## Crystals of space group P2_1/c: band gaps

For this part of the report, 15 crystals of space group P2_1/c were calculated with HSEsol in VASP 6.6.1, and their band gaps are given in the table. All crystals had first been relaxed with r2SCAN, and these structures were then used for the calculations. The mean atomic mass followed from the formula and was therefore not one of the calculated results.

| crystal | mean atomic mass (u) | band gap (eV) |
|---|---|---|
| HfGeO4 | 52.5 | 4.35 |
| ZrGeO4 | 38.0 | 4.22 |
| CrF2 | 30.0 | 3.65 |
| K2TeCl6 | 46.5 | 3.62 |
| K2TiCl6 | 37.6 | 3.50 |
| TiGeO4 | 30.7 | 3.08 |
| TaNO | 70.3 | 3.03 |
| GeSnO4 | 42.6 | 2.87 |
| VTeO4 | 40.4 | 2.40 |
| BaSnS2 | 80.0 | 2.31 |
| BaPbS2 | 102.2 | 2.21 |
| IrAs2 | 114.0 | 1.30 |
| LaCuTeS | 90.5 | 1.03 |
| NaSb | 72.4 | 0.89 |
| CoAs2 | 69.6 | 0.26 |

When the crystals were compared, those with a larger band gap mostly had a lower mean atomic mass. An exception to this was HfGeO4: its band gap (4.35 eV) was larger than that of TiGeO4 (3.08 eV), but its mean atomic mass (52.5 u) was higher than that of TiGeO4 (30.7 u). A second departure from the tendency appeared for BaPbS2 against CoAs2. The larger band gap belonged to BaPbS2 (2.21 eV, compared with 0.26 eV for CoAs2), but the mean atomic mass we calculated for BaPbS2 (102.2 u) is higher than that for CoAs2 (69.6 u). Splitting the table into the 4 crystals that contain germanium and the rest gave a mean band gap of 3.63 eV for the first group and 2.20 eV for the second. Of all the crystals in the table, HfGeO4 had the largest band gap (4.35 eV), and CoAs2 had the smallest band gap (0.26 eV).